Crystals that contain silicon, calculated density and net spin moment per atom

The table lists the density and net spin moment per atom of 7 crystals that contain silicon, as calculated with PBE in Quantum ESPRESSO.

<table>
<tr><th>crystal</th><th>density (g/cm³)</th><th>net moment per atom (μB)</th></tr>
<tr><td>Cr2SiO4 (Fddd)</td><td>4.108</td><td>0.0</td></tr>
<tr><td>Hf2CoNi3Si4 (P-4m2)</td><td>8.607</td><td>0.1</td></tr>
<tr><td>VSi5C6 (P3m1)</td><td>3.409</td><td>0.1</td></tr>
<tr><td>V5Si3 (P6_3/mcm)</td><td>5.313</td><td>0.1</td></tr>
<tr><td>CaMnSi (P4/nmm)</td><td>3.402</td><td>0.7</td></tr>
<tr><td>Co6SiGe (P4/mmm)</td><td>8.564</td><td>0.8</td></tr>
<tr><td>Fe5Si3 (P6_3/mcm)</td><td>6.628</td><td>1.0</td></tr>
</table>

The net spin moment per atom cannot be told from the density here, since no clear relation between the two is found.